# Maximum gap near the Fermi level and maximum atomic spin moment of point defects in crystals that contain oxygen

Calculated with PBE+D3 in SIESTA 5.4.2: maximum gap near the Fermi level and maximum atomic spin moment for 11 point defects in crystals that contain oxygen. Relaxation of the structures was done earlier, with PBEsol.

```
crystal     crystal structure                                                            defect  max. gap near the Fermi level (eV)  max. spin moment of an atom (μB)
SiSn3O8                  Cmmm                        Sn vacancy (site 1 of 2), cell of 23 atoms                                 1.0                              0.72
GeSn3O8                  Immm                        Sn vacancy (site 2 of 2), cell of 23 atoms                                 0.7                              0.64
LiAl4Cu3O8                 C2                                        Zn-doped, cell of 32 atoms                                 1.3                              0.26
MgCdSn2O6                  R3                                      Cd vacancy, cell of 39 atoms                                 1.9                              0.31
Mg2P2O7                  C2/m                                                            25% Ge                                 4.7                              0.23
Li3Al2GaO6               C2/m                        Li vacancy (site 1 of 2), cell of 35 atoms                                 5.1                              0.11
AlGaO3                    R-3                                        Pb-doped, cell of 40 atoms                                 2.0                              0.24
MgZnO2                   Pmmn  N-doped, −2% biaxial strain in the (010) plane, cell of 32 atoms                                 2.3                              0.43
MgSiO3                    R-3                                        Bi-doped, cell of 40 atoms                                 3.4                              0.51
CaH2CClO3                C2/m                                 Li interstitial, cell of 33 atoms                                 3.1                              0.27
SnSiO4                   Cmmm                                         N-doped, cell of 24 atoms                                 1.1                              0.74
```

Crystals with a larger maximum atomic spin moment mostly have a smaller maximum gap near the Fermi level, with some exceptions. Bi-doped MgSiO3 and Zn-doped LiAl4Cu3O8 go against this: Bi-doped MgSiO3 has the larger maximum atomic spin moment (0.51 μB against 0.26 μB) but the larger maximum gap near the Fermi level (3.4 eV against 1.3 eV).

The 3 crystals that contain silicon have a mean maximum atomic spin moment of 0.66 μB, the rest 0.31 μB. Maximum atomic spin moment is largest for N-doped SnSiO4 (0.74 μB) and smallest for the Li vacancy in Li3Al2GaO6 (0.11 μB).